The table holds 9 crystals that contain barium. It lists their volume per atom and maximum zone-centre phonon frequency without LO shift. UPET was used to compute these with PET-MAD-S 1.6. Mean atomic mass is taken from the formula. It is not part of the computed results.

| crystal | structure | mean atomic mass (u) | volume per atom (Å³) | max. phonon at Γ, no LO shift (cm⁻¹) |
|---|---|---|---|---|
| BaTiO3 | P6_3/mmc | 46.64 | 13.177 | 777.03 |
| BaGa2H2 | P-3m1 | 55.76 | 17.508 | 1470.62 |
| Ba2CaCl6 | I4/mmm | 58.60 | 29.782 | 346.04 |
| BaSnO3 | cubic perovskite | 60.81 | 14.094 | 608.44 |
| BaLaAuSi3 | Amm2 | 92.91 | 24.119 | 435.62 |
| BaCd2AsP | P4mm | 93.61 | 30.088 | 269.42 |
| Ba6LiSc | P-6m2 | 109.48 | 50.388 | 169.80 |
| BaAlPb | P-6m2 | 123.84 | 33.823 | 258.06 |
| Ba3Sn2Te7 | I4/mmm | 128.55 | 37.734 | 195.86 |

BaGa2H2 has the highest maximum zone-centre phonon frequency without LO shift in the table, at 1470.62 cm⁻¹. Ba6LiSc has the lowest, at 169.80 cm⁻¹. Crystals with a higher maximum zone-centre phonon frequency without LO shift mostly have a smaller volume per atom. This is a tendency, not a strict rule. BaGa2H2 and BaTiO3 go against this tendency. BaGa2H2 has the higher maximum zone-centre phonon frequency without LO shift, 1470.62 cm⁻¹ against 777.03 cm⁻¹. Yet its volume per atom is larger, 17.508 Å³ against 13.177 Å³.